Calculated maximum atomic spin moment and formation energy of crystals of space group R3m

We calculated the maximum atomic spin moment and formation energy of 9 crystals of space group R3m with PBE in Quantum ESPRESSO 7.5 and give the results in the table. The mean atomic mass needs no calculation of the crystal. It is fixed by the chemical formula.

```
crystal	max. spin moment of an atom (μB)	mean atomic mass (u)	formation energy (eV/atom)
LuMnCoO4	3.2	50.4	-2.1050
LaCrFeO4	3.5	44.4	-2.0723
MgCu4O5	0.4	35.8	-0.8326
CrAgSe2	2.9	79.5	-0.3604
LiFe3Co3Si3Ge	1.8	46.2	-0.3177
MnCdTe2	4.3	105.6	-0.2703
CrMoCN	1.4	43.5	-0.1177
MnHgTe2	4.3	127.7	-0.1173
Al2CoCu	1.2	44.1	-0.0049
```

With a mean atomic mass of 44.4 u for LaCrFeO4 and 44.1 u for Al2CoCu, the two are close in mean atomic mass. Their maximum atomic spin moments, 3.5 μB and 1.2 μB, are not. On the whole, the maximum atomic spin moment rises with the mean atomic mass: where the mean atomic mass is higher, the maximum atomic spin moment tends to be larger too.

One case against the tendency: CrAgSe2 has a mean atomic mass of 79.5 u and LaCrFeO4 one of 44.4 u, but the maximum atomic spin moment of CrAgSe2 (2.9 μB) is smaller than that of LaCrFeO4 (3.5 μB). Averaged over the 3 crystals that contain manganese, the maximum atomic spin moment is 3.9 μB. Over the rest it is 1.9 μB.